# Results for crystals that contain titanium: mean nearest-neighbour distance and formation energy

Listed here are mean nearest-neighbour distance and formation energy for 19 crystals that contain titanium. They were obtained from calculations with UPET 0.3.1 at the PET-OMat-S level. Mean atomic masses follow from the formula of each crystal and are not results of the calculations.

```
crystal            mean nearest-neighbour distance (Å)  formation energy (eV/atom)  mean atomic mass (u)
Mg2TiB6 (Cmmm)                                    1.98                     -0.3981                 17.93
Ti3CrMo2N6 (P-6)                                  2.01                     -0.9009                 39.29
TiWCN (P2/m)                                      2.13                     -0.6744                 64.43
TiMo3N4 (P-6m2)                                   2.14                     -0.7684                 48.97
Ti4WC5 (R-3m)                                     2.16                     -0.7201                 43.54
Hf2TiNbN4 (Pmmm)                                  2.20                     -1.5871                 69.22
Zr2HfTi2N5 (Immm)                                 2.20                     -1.7652                 52.67
TiTa2NbN4 (Pmm2)                                  2.21                     -1.2993                 69.84
Ti4GaBiC2 (P-6m2)                                 2.34                     -0.6429                 61.77
TiNi (I4/mmm)                                     2.51                     -0.3684                 53.28
Ti6TaNbSi8 (Fmmm)                                 2.60                     -0.4716                 49.11
TiMnAlPt (F-43m)                                  2.61                     -0.7208                 81.22
TiTa3Ru4 (Cmmm)                                   2.69                     -0.4267                124.37
TiMo3 (Fm-3m)                                     2.73                     -0.1103                 83.93
Ti2AlGa (P4/mmm)                                  2.81                     -0.4444                 48.11
TiAu (WC type)                                    2.84                     -0.1724                122.42
Ti6GaSn (P-6m2)                                   2.88                     -0.2994                 59.45
MgTi (CsCl type)                                  2.90                      0.2441                 36.09
Zr3Ti2Al (R32)                                    3.01                     -0.0720                 66.06
```

The mean nearest-neighbour distance ranges from 1.98 Å for Mg2TiB6 to 3.01 Å for Zr3Ti2Al. A larger mean nearest-neighbour distance mostly goes with a higher formation energy in this set. TiTa2NbN4 and Mg2TiB6 do not follow this tendency. TiTa2NbN4 has the larger mean nearest-neighbour distance (2.21 Å against 1.98 Å), but its formation energy (-1.2993 eV/atom) is lower than that of Mg2TiB6 (-0.3981 eV/atom).